**Computed maximum atomic spin moment and lattice parameter a for crystals of space group Im-3**

The table lists the maximum atomic spin moment and lattice parameter a of 8 crystals of space group Im-3, as calculated with PBE in VASP.

| crystal | max. spin moment of an atom (μB) | a (Å) |
|---|---|---|
| LaCo4Sb12 | 0.0 | 9.214 |
| NaCo4Sb12 | 0.0 | 9.174 |
| YTi4Cu3O12 | 0.4 | 7.472 |
| BaFe4Sb12 | 0.6 | 9.248 |
| YMn4As12 | 1.5 | 8.471 |
| MgV4Mn3O12 | 3.9 | 7.401 |
| SrV4Mn3O12 | 4.0 | 7.467 |
| CaV4Mn3O12 | 4.0 | 7.433 |

The crystals YTi4Cu3O12 and CaV4Mn3O12 have nearly the same lattice parameter a (7.472 Å and 7.433 Å) but clearly different values of maximum atomic spin moment (0.4 μB and 4.0 μB). Crystals with a larger lattice parameter a mostly have a smaller maximum atomic spin moment. An exception is seen for BaFe4Sb12 and NaCo4Sb12: BaFe4Sb12 has the larger lattice parameter a of the two (9.248 Å against 9.174 Å), yet its maximum atomic spin moment is larger (0.6 μB against 0.0 μB). The mean maximum atomic spin moment is 4.0 μB for the 3 crystals that contain vanadium and 0.5 μB for all others.